The maximum atomic spin moment and maximum gap near the Fermi level of point defects in crystals that contain aluminium

What follows is a table of 9 point defects in crystals that contain aluminium. The maximum atomic spin moment and maximum gap near the Fermi level given for each were calculated in SIESTA with WC. Before these calculations were made, the structures were relaxed with r2SCAN, a different method.

| crystal | crystal structure | defect | max. spin moment of an atom (μB) | max. gap near the Fermi level (eV) |
|---|---|---|---|---|
| Al2O3 | R3m | Zn-doped, cell of 35 atoms | 0.1 | 4.114 |
| LaYAl2O6 | Imm2 | Y vacancy, cell of 39 atoms | 0.4 | 4.087 |
| YAlO3 | R32 | Ca-doped, cell of 40 atoms | 0.1 | 4.061 |
| ScAlO3 | R32 | Al vacancy, cell of 39 atoms | 0.6 | 4.036 |
| AlCuO2 | P6_3/mmc | P-doped, cell of 32 atoms | 0.4 | 1.115 |
| Al4AsP3 | Pm | Al-on-P antisite (site 1 of 3), cell of 32 atoms | 0.6 | 0.725 |
| Al4CdP4Se | R3m | Al vacancy (site 4 of 4), cell of 39 atoms | 0.2 | 0.672 |
| Sc4AlN5 | I4/m | Sc vacancy, cell of 29 atoms | 0.3 | 0.584 |
| Al2AsP | P-4m2 | As vacancy, cell of 31 atoms | 0.1 | 0.474 |

In this set of crystals, knowing the maximum atomic spin moment tells us little about the maximum gap near the Fermi level. The two show no clear connection. Averaged over the 5 crystals that contain oxygen, the maximum gap near the Fermi level comes to 3.483 eV, compared with 0.614 eV for the rest.